### Volume per atom, density and formation energy for a set of crystals of space group P-6m2

The table lists the volume per atom, density and formation energy of 15 crystals of space group P-6m2, calculated with r2SCAN+D3(BJ) in VASP 6.6.1.

| crystal | volume per atom (Å³) | density (g/cm³) | formation energy (eV/atom) |
|---|---|---|---|
| AlB2N3 | 10.94 | 2.3 | -0.662 |
| La2Be3P4 | 22.02 | 3.6 | -0.784 |
| Al2TeSe | 28.01 | 3.9 | -0.585 |
| ZnSnTeSe | 34.33 | 4.7 | -0.230 |
| ScIn2Sb2As | 33.81 | 4.9 | -0.339 |
| CdSnTeSe | 36.15 | 5.0 | -0.162 |
| Nb3ReS8 | 19.01 | 5.3 | -1.062 |
| TaMo3S8 | 18.24 | 5.5 | -1.093 |
| Ba6AgBiN2 | 33.22 | 5.8 | -0.746 |
| HgSnTeSe | 36.12 | 6.0 | -0.038 |
| ScIn2Bi2As | 35.00 | 6.1 | -0.284 |
| TaWS4 | 18.68 | 7.3 | -1.103 |
| La2Cu2SnPb | 25.00 | 8.1 | -0.584 |
| TaWSe2S2 | 19.94 | 8.1 | -0.941 |
| WTeS | 21.37 | 8.9 | -0.445 |

Volume per atom and formation energy tend to rise together, with a larger volume per atom mostly paired with a higher formation energy. Against this tendency, Ba6AgBiN2 has a larger volume per atom than WTeS (33.22 Å³ against 21.37 Å³) and yet a lower formation energy (-0.746 eV/atom against -0.445 eV/atom). For the 5 crystals that contain sulfur, the mean volume per atom is 19.45 Å³. For the rest it is 29.46 Å³.